Calculations with vdW-DF-cx in SIESTA yielded the density of states near the Fermi level, mean nearest-neighbour distance and formation energy of 12 crystals that contain tellurium, which are listed below. The mean atomic mass is not a calculated quantity but follows directly from the chemical formula.

| crystal | structure | DOS within 0.2 eV of the Fermi level (states/eV per atom) | mean atomic mass (u) | mean nearest-neighbour distance (Å) | formation energy (eV/atom) |
|---|---|---|---|---|---|
| Sc2SnTe4 | R3m | 0.220 | 102.7 | 2.9018 | -0.954 |
| Hf2TiTe6 | P-3m1 | 0.373 | 130.0 | 2.8465 | -0.799 |
| CdSnTeSe | P4/mmm | 0.212 | 109.4 | 2.9862 | -0.385 |
| Pt3Te2Se4 | P3m1 | 0.349 | 128.5 | 2.6026 | -0.286 |
| TaMoTe4 | Pm | 0.609 | 131.2 | 2.7593 | -0.271 |
| NbPt2Te6 | C2/m | 0.748 | 138.7 | 2.7359 | -0.215 |
| PtWTe2Se2 | Pm | 0.459 | 132.0 | 2.5742 | -0.090 |
| PtGe2Te3 | Immm | 0.401 | 120.5 | 2.8311 | -0.074 |
| GaAgTe2 | I4/mcm | 0.198 | 108.2 | 2.8319 | -0.034 |
| PtReTe2Se2 | Pm | 0.555 | 132.4 | 2.5813 | 0.014 |
| ReMoTe4 | P-6m2 | 0.613 | 132.1 | 2.7293 | 0.038 |
| BiPTe | P3m1 | 0.053 | 122.5 | 2.8636 | 0.069 |

The mean nearest-neighbour distance ranges from 2.5742 Å for PtWTe2Se2 to 2.9862 Å for CdSnTeSe. In general, a higher mean atomic mass is accompanied by a smaller mean nearest-neighbour distance. Not all crystals follow this pattern. The mean atomic mass is higher for NbPt2Te6 (138.7 u) than for PtWTe2Se2 (132.0 u), whereas the mean nearest-neighbour distance of NbPt2Te6 (2.7359 Å) is larger than that of PtWTe2Se2 (2.5742 Å).